# Lattice parameter a, band gap and formation energy of crystals of space group I4/m

Each row of the table is one of 6 crystals of space group I4/m. The columns give the lattice parameter a, band gap and formation energy from rSCAN calculations. VASP was used for all of them.

| crystal | a (Å) | band gap (eV) | formation energy (eV/atom) |
|---|---|---|---|
| Sr2HfSnO6 | 5.71 | 4.96 | -3.150 |
| Ba4CaO5 | 8.52 | 2.54 | -2.832 |
| Ba4SrO5 | 8.64 | 2.50 | -2.826 |
| Ba4MgO5 | 8.32 | 2.64 | -2.649 |
| Ba4PbO5 | 8.63 | 2.43 | -2.478 |
| Ba4CdO5 | 8.44 | 2.63 | -2.432 |

The lattice parameter a is largest for Ba4SrO5 (8.64 Å). It is smallest for Sr2HfSnO6 (5.71 Å). Crystals with a larger band gap mostly have a smaller lattice parameter a. This is a tendency, not a strict rule. An exception appears with Ba4SrO5 and Ba4PbO5. Of the two, Ba4SrO5 has the larger band gap: 2.50 eV versus 2.43 eV. Its lattice parameter a, however, is larger: 8.64 Å versus 8.63 Å. The series Ba4MgO5 8.32 Å, Ba4CaO5 8.52 Å, Ba4SrO5 8.64 Å replaces one element by the next one down its group. The lattice parameter a goes up every time.